The volume per atom and density given below for 9 crystals of space group P6_3/mmc that contain carbon come from calculations with PBE in VASP. The mean atomic mass needs no calculation, as it follows from the formula alone.

```
crystal	volume per atom (Å³)	density (g/cm³)	mean atomic mass (u)
B2C	7.2	2.6	11
SiC2	8.4	3.4	17
MgC	12.3	2.4	18
Si2C	10.9	3.5	23
KC	33.4	1.3	26
CaC	14.9	2.9	26
Ca2C	26.0	2.0	31
SbC2	13.1	6.2	49
Hf3SiC	17.0	11.3	115
```

- The largest volume per atom in the table belongs to KC, at 33.4 Å³, while B2C has the smallest, at 7.2 Å³.
- There is a general tendency for the volume per atom to be larger where the mean atomic mass is higher.
- SbC2 and KC go against this tendency: with a mean atomic mass of 49 u, SbC2 exceeds KC (26 u) in this respect, yet its volume per atom, 13.1 Å³, is smaller than that of KC, 33.4 Å³.